The following table covers 8 crystals of space group P-62m. Their density, volume per atom and effective electron mass are not measured values but results of PBEsol calculations that I carried out with VASP. I obtained the mean atomic mass from the formula, not from the calculations.

| crystal | density (g/cm³) | mean atomic mass (u) | volume per atom (Å³) | electron mass (mₑ) |
|---|---|---|---|---|
| K5CuSe3 | 2.6 | 55.11 | 34.7 | 0.239 |
| K5NaSe3 | 2.4 | 50.60 | 35.6 | 0.253 |
| Mg4AsCl5 | 2.3 | 34.94 | 24.9 | 0.298 |
| Ca2AsH3O6 | 3.3 | 21.17 | 10.7 | 0.422 |
| CsKS2 | 2.8 | 59.03 | 34.4 | 0.534 |
| Y3CF5 | 4.9 | 41.52 | 14.2 | 0.589 |
| NaO | 2.6 | 19.49 | 12.3 | 0.716 |
| KO | 2.6 | 27.55 | 17.8 | 0.837 |

The volume per atom is largest for K5NaSe3 and smallest for Ca2AsH3O6, with values of 35.6 Å³ and 10.7 Å³. Where one crystal has a larger volume per atom than another, its mean atomic mass is in most cases higher too. The tendency does not hold for K5NaSe3 and CsKS2. The volume per atom is 35.6 Å³ for K5NaSe3 and 34.4 Å³ for CsKS2, so it is larger for K5NaSe3, whereas the mean atomic mass of K5NaSe3 (50.60 u) is lower than that of CsKS2 (59.03 u). Of the crystals in the table, 3 contain oxygen. Their mean volume per atom is 13.6 Å³, compared with 28.8 Å³ for the remaining ones.